**Results for crystals that contain titanium: density, formation energy, minimum direct gap and mean nearest-neighbour distance**

Here are the density, formation energy, minimum direct gap and mean nearest-neighbour distance of 18 crystals that contain titanium. None of these values is taken from experiment: each comes from my own LDA calculation in the unnamed code.

```
crystal        structure  density (g/cm³)  formation energy (eV/atom)  minimum direct gap (eV)  mean nearest-neighbour distance (Å)
LiTiPO5             Pnma            3.352                       -2.95                      3.4                                 1.64
TiO2                C2/m            3.842                       -3.40                      3.0                                 1.84
BaTiAl2O6            R32            5.393                       -3.07                      1.7                                 1.91
SrTiAl2O6          I-42m            4.976                       -3.22                      1.7                                 1.94
Ti3SiC4            P-43m            3.814                       -0.03                      0.6                                 1.94
SrSc2TiO6            R32            4.465                       -3.43                      2.3                                 1.94
HfTiO4             P-4m2            8.041                       -3.52                      2.4                                 1.97
BaZrTi2O7           Imma            5.571                       -3.39                      2.5                                 1.99
BaTi2SnO7           Imma            5.847                       -2.87                      1.1                                 2.00
SrCaZrTiO6           I-4            5.029                       -3.57                      2.9                                 2.06
SrCaZrTiO6         P-42c            5.017                       -3.56                      2.8                                 2.06
CaTi2PbO6         P4/mmm            6.419                       -3.04                      2.1                                 2.07
Sr2HfTiO6           I4/m            6.744                       -3.62                      2.9                                 2.07
Sr2ZrTiO6           I4/m            5.514                       -3.59                      2.8                                 2.08
SrCaTi4Pb2O12     I4/mmm            6.697                       -3.06                      1.9                                 2.08
CaTiSeO2            Pmm2            4.341                       -2.56                      1.4                                 2.14
TiSnS4               I-4            3.455                       -0.75                      1.1                                 2.27
Cs2TiIBrCl4         I4mm            4.180                       -1.95                      1.2                                 2.66
```

Among these crystals, the minimum direct gap of LiTiPO5 is largest, at 3.4 eV, while that of Ti3SiC4 is smallest, at 0.6 eV. In most cases, the crystal with the higher formation energy has the smaller minimum direct gap. The tendency does not hold for LiTiPO5 and SrSc2TiO6: although the formation energy of LiTiPO5 (-2.95 eV/atom) is higher than that of SrSc2TiO6 (-3.43 eV/atom), the minimum direct gap of LiTiPO5 (3.4 eV) is larger than that of SrSc2TiO6 (2.3 eV).